# Table of minimum optical phonon frequency, volume per atom and net spin moment per atom for crystals of three elements

Calculations with PBEsol in the unnamed plane-wave code gave the minimum optical phonon frequency, volume per atom and net spin moment per atom of 7 crystals of three elements, which are collected in this table. The mean atomic mass was taken from the formula and was not calculated.

| crystal | structure | mean atomic mass (u) | min. optical phonon at Γ (cm⁻¹) | volume per atom (Å³) | net moment per atom (μB) |
|---|---|---|---|---|---|
| MgCrO2 | R-3m | 27.07 | 270.7 | 9.03 | 0.5 |
| Mn3AlC | Pm-3m | 40.76 | 210.5 | 10.61 | 0.7 |
| MnSnO3 | R3c | 44.33 | 113.2 | 11.69 | 0.0 |
| MgMnF6 | Fm-3m | 24.15 | -57.4 | 13.55 | 0.4 |
| TiMnRh2 | Heusler | 77.16 | 188.3 | 13.92 | 1.2 |
| YMnGa | P4/nmm | 71.19 | 105.7 | 18.92 | 0.8 |
| CeTl3F6 | Fm-3m | 86.72 | -100.0 | 22.53 | 0.1 |

- The calculated minimum optical phonon frequency was highest for MgCrO2 (270.7 cm⁻¹) and lowest for CeTl3F6 (-100.0 cm⁻¹).
- In most cases, a higher minimum optical phonon frequency went with a smaller volume per atom.
- TiMnRh2 and MnSnO3 went against this. With a minimum optical phonon frequency of 188.3 cm⁻¹, TiMnRh2 exceeded MnSnO3, at 113.2 cm⁻¹, yet the volume per atom of TiMnRh2 was 13.92 Å³ and thus larger than the 11.69 Å³ of MnSnO3.

Imaginary phonon frequencies were written as negative numbers in the table. Where they appeared, the structure was taken to be unstable in the given form.